Listing of lattice thermal conductivity at 300 K and lattice parameter a for crystals of space group Imm2

The lattice thermal conductivity at 300 K and lattice parameter a of 16 crystals of space group Imm2 follow, all computed in UPET 0.3.1 with PET-MAD-S 1.6.

\begin{tabular}{lrr}
\hline
crystal & lattice thermal conductivity at 300 K (W/(m K)) & a (Å) \\
\hline
Ga2In3N5 & 57.5 & 3.3742 \\
Al3AsP2 & 53.0 & 3.9206 \\
Al5As4P & 50.5 & 3.9880 \\
GaIn2P3 & 39.8 & 4.0585 \\
Ga2In3P5 & 35.3 & 4.0359 \\
Al3Sb2As & 34.7 & 4.2399 \\
Al5Sb2As3 & 30.9 & 4.1449 \\
Ga3Sb2As & 22.1 & 4.2248 \\
Ga5Sb2As3 & 19.0 & 4.1398 \\
Ga2In3As5 & 14.8 & 4.1830 \\
Ga2S3 & 13.0 & 3.6720 \\
In5Sb2As3 & 9.8 & 4.4290 \\
Ga2Se3 & 7.7 & 3.8619 \\
Cu2SnTe3 & 7.1 & 4.3549 \\
Cu2GeS3 & 6.0 & 3.7303 \\
Cu2SnS3 & 5.3 & 3.8652 \\
\hline
\end{tabular}

No clear trend links lattice thermal conductivity at 300 K to lattice parameter a in this table. Down one group, the lattice thermal conductivity at 300 K falls at each step: Ga2In3N5 57.5 W/(m K), Ga2In3P5 35.3 W/(m K), Ga2In3As5 14.8 W/(m K).